Here are 9 films that contain gallium with their mean nearest-neighbour distance and surface energy. These values come from SevenNet-l3i5 calculations run in SevenNet.

| crystal | crystal structure | film | mean nearest-neighbour distance (Å) | surface energy (J/m²) |
|---|---|---|---|---|
| Al2GaBi3(010) | Imm2 | 6.7 Å | 2.7451 | 0.31 |
| AlGa2As3(010) | Imm2 | 12.1 Å | 2.4652 | 0.53 |
| Ga2SbAs(11-20) | P3m1 | 10.6 Å | 2.5054 | 0.41 |
| AlGaO3(10-11) | R-3 | 4.0 Å | 1.8472 | 1.09 |
| GaInN2(010) | Cm | 6.8 Å | 1.9609 | 1.23 |
| AlGaInP3(010) | Imm2 | 6.0 Å | 2.3990 | 0.76 |
| Ga2Ge2O7(001) | C2/c | 9.3 Å | 1.7743 | 0.84 |
| GaN(10-10) | wurtzite | 13.8 Å | 1.9241 | 1.53 |
| GaAgSe2(110) | I-42d | 4.2 Å | 2.4102 | 0.23 |

The surface energy ranges from 0.23 J/m² for GaAgSe2(110) up to 1.53 J/m² for GaN(10-10). On the whole, surface energy and mean nearest-neighbour distance move in opposite directions here. Where the surface energy is higher, the mean nearest-neighbour distance is usually smaller. For Ga2SbAs(11-20) and GaAgSe2(110), the surface energy is 0.41 J/m² and 0.23 J/m², and the mean nearest-neighbour distance is 2.5054 Å and 2.4102 Å. Here the crystal with the higher surface energy has the larger mean nearest-neighbour distance, against the tendency.